Calculated effective hole mass and density of 9 crystals that contain lithium (r2SCAN, VASP 6.6.1).

```
crystal	structure	hole mass (mₑ)	density (g/cm³)
Li2SnTe3	Cm	0.522	4.4
Li2Te	antifluorite	0.500	3.4
LiTlCl3	Fm-3m	0.594	3.1
LiInO2	I4_1/amd	0.964	5.9
Li2AlInTe4	I-4	0.491	4.4
Li2MgSnSe2S2	Pc	0.722	3.3
Li2HgI4	I-4	0.747	4.6
LiInCd2Se4	I-42m	0.381	5.0
LiCl	wurtzite	1.360	1.7
```

No clear link between effective hole mass and density appears in these data. LiInO2 has the highest density (5.9 g/cm³), LiCl the lowest density (1.7 g/cm³). The mean density is 5.1 g/cm³ among the 3 crystals that contain indium and 3.4 g/cm³ among the others.